We calculated the mean nearest-neighbour distances of 9 crystals that contain lead. The method was AM05, and the program was VASP. The results are in the table. The mean atomic mass in the table followed directly from each formula.

```
crystal             structure  mean atomic mass (u)  mean nearest-neighbour distance (Å)
RbPbI3       cubic perovskite                 134.7                                 3.42
SnPbTeSe               P4/mmm                 133.1                                 3.11
Hf2Sn2Pb3C3               R3m                 125.2                                 2.41
BaPbPBr                  Pmm2                 113.9                                 2.90
SrPbP                   P-6m2                 108.6                                 3.02
Ge2PbC                    R3m                  91.1                                 2.19
SrHf2PbO6              P4/mmm                  74.8                                 2.22
Ba2SnPbO6              P4/mmm                  69.7                                 2.25
Li2PbO3                  C2/c                  44.8                                 2.16
```

Mean nearest-neighbour distance and mean atomic mass tended to rise together. A larger mean nearest-neighbour distance usually came with a higher mean atomic mass. The tendency failed for SrPbP and Hf2Sn2Pb3C3. SrPbP had a larger mean nearest-neighbour distance (3.02 Å against 2.41 Å). But its mean atomic mass of 108.6 u was lower than the 125.2 u of Hf2Sn2Pb3C3.